Using VASP, the refractive indices at 589 nm with excitons were calculated at the G0W0+BSE level for 15 crystals of three elements, and the values are summarised in the following table. The structures were not relaxed in this step but had already been optimised with HSE06. The mean atomic mass given in the table is derived from the composition alone and is not a result of the calculations.

| crystal | refractive index at 589 nm, with excitons | mean atomic mass (u) |
|---|---|---|
| ScBN2 (R3m) | 2.8 | 21 |
| Si3Ge3N8 (R3) | 2.2 | 30 |
| AlGa2N3 (P3m1) | 2.2 | 35 |
| SiGe5N8 (Pm) | 2.1 | 36 |
| KNbO3 (cubic perovskite) | 2.6 | 36 |
| CdSiO3 (R-3) | 2.0 | 38 |
| HfSiO4 (F-43m) | 1.5 | 45 |
| LiTaO3 (R3c) | 2.3 | 47 |
| Ca2PbO4 (I4/mmm) | 2.2 | 50 |
| SrSnO3 (Pnma) | 2.0 | 51 |
| NbTlO4 (P2/c) | 2.5 | 60 |
| NbBiO4 (P2/c) | 2.6 | 61 |
| Rb2PtCl6 (Fm-3m) | 1.8 | 64 |
| HfCdO3 (R-3) | 2.1 | 68 |
| YBiO3 (P3m1) | 2.5 | 69 |

The highest refractive index at 589 nm with excitons in the table is that of ScBN2 (2.8), and the lowest is that of HfSiO4 (1.5). The refractive index at 589 nm with excitons gives no useful indication of the mean atomic mass for the crystals listed here. The 3 crystals that contain niobium have a mean refractive index at 589 nm with excitons of 2.6, compared with 2.1 for the remainder.